The table below lists band gaps for 14 crystals that contain oxygen, calculated with WC in Quantum ESPRESSO. Structures were not relaxed at this level but taken from a PBEsol relaxation. The average atomic mass column is taken from the chemical formula, not computed.

```
crystal              mean atomic mass (u)  band gap (eV)
MgAlGaO4 (R3m)                      26.43          2.894
NaVO2 (C2/m)                        26.48          0.000
Ca2ZrTiO6 (P4/mmm)                  31.52          2.418
TiNb2VO8 (C2/m)                     34.38          0.000
Rb2BrClO6 (Cm)                      38.23          3.876
K2SnO3 (Pnma)                       40.82          2.289
ZrHfTi2O8 (Cmm2)                    41.12          2.346
LaFe2RuO6 (R3)                      44.77          0.000
RbO (P-62m)                         50.73          2.084
WSbO4 (I4_1/a)                      61.60          0.000
HfTi2Pb3O9 (P4/mmm)                 69.32          1.617
WPbO4 (I4_1/a)                      75.84          3.090
RbLaAu4O8 (I-4)                     81.45          1.498
Bi4INO4 (C2/m)                     104.08          0.308
```

I see no consistent connection between band gap and mean atomic mass in these data.

WC tends to give band gaps below the measured values.